Volume per atom, net spin moment per atom and density across crystals of three elements, computed values

For 13 crystals of three elements we computed the volume per atom, net spin moment per atom and density with revPBE in SIESTA, and the results are collected in the table.

| crystal | structure | volume per atom (Å³) | net moment per atom (μB) | density (g/cm³) |
|---|---|---|---|---|
| Hf2TiMo | Heusler | 19.53 | 0.44 | 10.644 |
| VCo4Mo | C2/m | 12.11 | 0.55 | 8.747 |
| TiIrO3 | R3c | 11.14 | 0.19 | 8.590 |
| MnCd3O4 | P4/mmm | 13.43 | 0.00 | 7.051 |
| TiTaO4 | Cmmm | 11.58 | 0.13 | 6.996 |
| Co4Si3Ge | Pm | 12.30 | 0.18 | 6.627 |
| Mn3AlC | Pm-3m | 11.26 | 0.88 | 6.011 |
| ZnCuO2 | P-4m2 | 12.42 | 0.23 | 5.379 |
| VFeO3 | R32 | 10.33 | 0.00 | 4.978 |
| Mn4CdO8 | C2/m | 12.74 | 0.12 | 4.613 |
| FeSnF4 | Cmmm | 16.47 | 0.67 | 4.209 |
| CuSnF6 | R-3 | 14.63 | 0.12 | 4.205 |
| CrSeO4 | C2/c | 16.31 | 0.67 | 3.308 |

VCo4Mo and Co4Si3Ge have almost the same volume per atom, 12.11 Å³ and 12.30 Å³, but their net spin moment per atom differs clearly, 0.55 μB against 0.18 μB. Knowing the volume per atom of a crystal in this table tells you little about its net spin moment per atom.